In this section we turn to 12 crystals that contain manganese, whose maximum atomic spin moment and Young's modulus were calculated with PBE using the unnamed code and are set out in the table below.

```
crystal                    max. spin moment of an atom (μB)  Young's modulus (GPa)
Ba2MnHgS4 (P4/mmm)                                     3.66                     28
MnHgO3 (cubic perovskite)                              2.32                    155
MnCoO3 (R-3)                                           2.34                    143
NaLi5MnCl8 (Immm)                                      4.36                     37
Ti2MnCo (P4/mmm)                                       0.38                    205
ZrMnF6 (Fm-3m)                                         4.22                     66
Mn7FeNi8 (Fmmm)                                        3.46                    125
MnFeNi6 (Fm-3m)                                        3.21                    251
V2MnCdO7 (C2)                                          3.90                     56
BaMnBiP (I4/mmm)                                       3.46                     69
Mn2CoSi (F-43m)                                        2.53                    264
MnCdTe2 (I-42d)                                        4.29                     34
```

Of the crystals listed, NaLi5MnCl8 has the largest maximum atomic spin moment, 4.36 μB, and Ti2MnCo the smallest, at 0.38 μB. The maximum atomic spin moment broadly moves against the Young's modulus, so that crystals whose Young's modulus is higher tend to have a maximum atomic spin moment that is smaller. The tendency does not hold everywhere. Compared with Ba2MnHgS4, NaLi5MnCl8 has the higher Young's modulus (37 GPa against 28 GPa) but a maximum atomic spin moment that is larger, 4.36 μB against 3.66 μB. The comparison of MnFeNi6 with MnHgO3 also runs against the trend. With a Young's modulus of 251 GPa, MnFeNi6 exceeds the 155 GPa of MnHgO3 and thus has the higher Young's modulus, but its maximum atomic spin moment (3.21 μB) is larger than the value of 2.32 μB obtained for MnHgO3. A mean maximum atomic spin moment of 1.75 μB is found for the 3 crystals that contain cobalt, and of 3.65 μB for the rest.